**The Poisson's ratio, Young's modulus and lattice parameter c of crystals of space group P4/mbm**

This table covers 12 crystals of space group P4/mbm. Its columns show the Poisson's ratio, Young's modulus and lattice parameter c. Each value is the result of a calculation with PET-OMAD-S, done in UPET 0.3.1.

| crystal | Poisson's ratio | Young's modulus (GPa) | c (Å) |
|---|---|---|---|
| LiLa2Rh2 | 0.377 | 50.55 | 3.798 |
| Li2Cd5 | 0.373 | 32.97 | 2.967 |
| Li2Ga5 | 0.322 | 51.97 | 2.785 |
| Nb3C2 | 0.288 | 336.08 | 3.140 |
| Li2Ge5 | 0.288 | 74.70 | 2.757 |
| Zr2TaGe2 | 0.272 | 191.92 | 3.740 |
| Ta3Ga2 | 0.266 | 259.23 | 3.477 |
| ScB2C2 | 0.242 | 292.91 | 3.203 |
| LiNbO3 | 0.235 | 232.20 | 3.910 |
| LaB2C2 | 0.230 | 262.15 | 3.962 |
| Ta3B2 | 0.228 | 403.70 | 3.269 |
| YB2C2 | 0.210 | 321.38 | 3.507 |

LiLa2Rh2 has the highest Poisson's ratio in the table, at 0.377. YB2C2 has the lowest, at 0.210. As a rule, the Poisson's ratio goes down as the Young's modulus goes up. It is a tendency, not a law. Nb3C2 and LiNbO3 go against the trend. The Young's modulus is 336.08 GPa for Nb3C2 and 232.20 GPa for LiNbO3. But the Poisson's ratio is 0.288 for Nb3C2 and 0.235 for LiNbO3, so it is higher for Nb3C2. The Poisson's ratio moves up and down in the series ScB2C2 0.242, YB2C2 0.210, LaB2C2 0.230, even though each step only replaces one element with the next one down the same group. Group the crystals by whether they contain boron. The 4 that do have a mean Poisson's ratio of 0.228. The others have 0.303.